## Band gap and effective hole mass across crystals that contain tin

Below are calculated band gap and effective hole mass for 10 crystals that contain tin. Method: PBE, program: VASP. Before these calculations, the structures had been relaxed with r2SCAN. Keep in mind that PBE usually gives band gaps below the measured ones. Calculations like these don't tell us whether all of these crystals can actually be made. Some of them exist only on paper.

| crystal | band gap (eV) | hole mass (mₑ) |
|---|---|---|
| SrMgZrSnO6 (I-4) | 3.355 | 1.38 |
| Zn2SiSnN4 (Pc) | 1.588 | 0.92 |
| Zn4SiGeSn2N8 (P1) | 1.276 | 0.46 |
| Zn2GeSnN4 (Pc) | 0.931 | 0.34 |
| Si7SnC8 (P3m1) | 0.846 | 0.62 |
| MgCdSnO3 (Pmm2) | 0.591 | 1.36 |
| ZnCdSnO3 (Pmm2) | 0.477 | 1.03 |
| ZnAg2SnS4 (Pmn2_1) | 0.444 | 0.29 |
| GeSnTeSe (R3m) | 0.386 | 0.21 |
| Si5Sn (Imm2) | 0.321 | 0.19 |

Effective hole mass and band gap tend to move together here. The crystals with a larger effective hole mass mostly show a larger band gap. Compare MgCdSnO3 and Zn4SiGeSn2N8: MgCdSnO3 has an effective hole mass of 1.36 mₑ and Zn4SiGeSn2N8 one of 0.46 mₑ, so MgCdSnO3 has the larger effective hole mass. Its band gap is smaller, though: 0.591 eV for MgCdSnO3, 1.276 eV for Zn4SiGeSn2N8.

The same thing happens with ZnCdSnO3 and Zn2GeSnN4. With 1.03 mₑ, ZnCdSnO3 has the larger effective hole mass (against 0.34 mₑ for Zn2GeSnN4), but its band gap is smaller: 0.477 eV against 0.931 eV. 3 of the crystals contain oxygen. Their effective hole mass averages 1.26 mₑ, while the others come to 0.43 mₑ.